For 20 crystals that contain tantalum I ran r2SCAN calculations in VASP. The table shows the resulting volume per atom, formation energy and density. The mean atomic mass in the table is taken from the formula and is not a calculation result.

\begin{tabular}{lrrrrr}
\hline
crystal & structure & mean atomic mass (u) & volume per atom (Å³) & formation energy (eV/atom) & density (g/cm³) \\
\hline
TaSi4C5 & Imm2 & 35.33 & 11.05 & -0.138 & 5.31 \\
TaNbAl2O8 & Pnc2 & 37.98 & 10.03 & -3.195 & 6.29 \\
TiTaAl2C4 & C2/m & 41.35 & 10.22 & -0.272 & 6.72 \\
TaNbAl10 & R-3 & 45.31 & 15.96 & -0.243 & 4.71 \\
LaTiTaNbO8 & P2 & 49.05 & 12.71 & -3.250 & 6.41 \\
ZrTaV2Si4 & Pmm2 & 60.80 & 15.07 & -0.311 & 6.70 \\
Sr2HfTaO6 & I4/m & 63.07 & 13.36 & -3.423 & 7.84 \\
TiTaCN & R3m & 63.71 & 10.44 & -1.271 & 10.13 \\
Sr2TaBiO6 & R-3 & 66.12 & 14.88 & -2.787 & 7.38 \\
TiTa2Nb2N5 & P-6m2 & 66.56 & 10.64 & -1.419 & 10.39 \\
Ta2Nb2CN3 & I4/mmm & 75.22 & 10.84 & -1.008 & 11.53 \\
TaNb3As2P2 & Pmm2 & 83.93 & 16.70 & -0.903 & 8.34 \\
TaNbP2 & Imm2 & 83.95 & 15.84 & -1.058 & 8.80 \\
TaNbCo4 & Pmma & 84.93 & 12.35 & -0.031 & 11.42 \\
TaNbAsP & Pm & 94.94 & 16.65 & -0.883 & 9.47 \\
Ta4V6SiSn & P-3m1 & 98.02 & 15.33 & -0.217 & 10.62 \\
TaPt2Si3 & Pmc2\_1 & 109.23 & 15.27 & -0.628 & 11.88 \\
Ta5NbRu6 & C2/m & 133.67 & 15.85 & -0.345 & 14.01 \\
LaTaTe4 & Cmc2\_1 & 138.38 & 33.23 & -0.785 & 6.91 \\
Ta3Ge & Pm-3n & 153.87 & 17.08 & -0.187 & 14.96 \\
\hline
\end{tabular}

As a rough trend, the entries with a larger volume per atom also have a higher mean atomic mass. It doesn't hold for every pair. For TaNbAl10 I get a volume per atom of 15.96 Å³ and a mean atomic mass of 45.31 u, for TaNbCo4 a volume per atom of 12.35 Å³ and a mean atomic mass of 84.93 u, so TaNbAl10 has the larger volume per atom but its mean atomic mass is lower.